Each row is one of 14 crystals that contain sulfur. The columns give the minimum direct gap and volume per atom. These are calculated values, obtained with AM05 in Quantum ESPRESSO.

```
crystal,minimum direct gap (eV),volume per atom (Å³)
Cd3HgSeS3 (P3m1),0.31,26.1
CaS (rock salt),3.07,22.6
CsKS (P4/nmm),2.39,35.9
Hg3S2Cl2 (I2_13),2.05,26.5
YPS4 (I-4),2.03,22.9
BaS (rock salt),2.22,32.5
ZrS2 (P4_2/nmc),0.80,20.1
Zr3HfS8 (P-43m),0.88,20.0
CsLiS (P4/nmm),2.77,26.1
Y2SO2 (P-3m1),3.32,16.1
MgS (wurtzite),3.38,22.7
Cd2SeS (P-4m2),0.72,26.6
Be3HgSeS3 (P3m1),1.27,17.4
CaCu2S2 (I4/mmm),0.97,16.1
```

In this table, the volume per atom says little about the minimum direct gap.